Calculated ionisation energy and band gap for films with (100) faces

Below are 8 films with (100) faces with their ionisation energy and band gap. All values were calculated with r2SCAN using the unnamed plane-wave code.

```
crystal,crystal structure,film,ionisation energy (eV),band gap (eV)
CaPbH4(100),Pmn2_1,9.0 Å,3.4,1.32
SrS3(100),Aea2,6.7 Å,4.9,1.47
Mg2SbN3(100),Cmc2_1,5.1 Å,4.8,1.71
V2O5(100),Pmmn,5.3 Å,8.7,2.82
ThSO(100),P4/nmm,5.9 Å,5.5,2.90
GeO2(100),rutile,4.4 Å,9.0,3.37
LaClO(100),P4/nmm,10.3 Å,5.8,4.52
K2Na3Cl5(100),I4/mmm,4.2 Å,6.5,5.34
```

Values of band gap range from 1.32 eV for CaPbH4(100) to 5.34 eV for K2Na3Cl5(100). The band gap and the ionisation energy broadly move together: crystals with a larger band gap generally have a higher ionisation energy. Compare LaClO(100) with V2O5(100): the band gap is 4.52 eV against 2.82 eV, so larger for LaClO(100), while the ionisation energy of LaClO(100) is lower, 5.8 eV against 8.7 eV. K2Na3Cl5(100) relative to GeO2(100) is a further case. Its band gap is larger (5.34 eV and 3.37 eV respectively), whereas its ionisation energy is lower (6.5 eV and 9.0 eV respectively).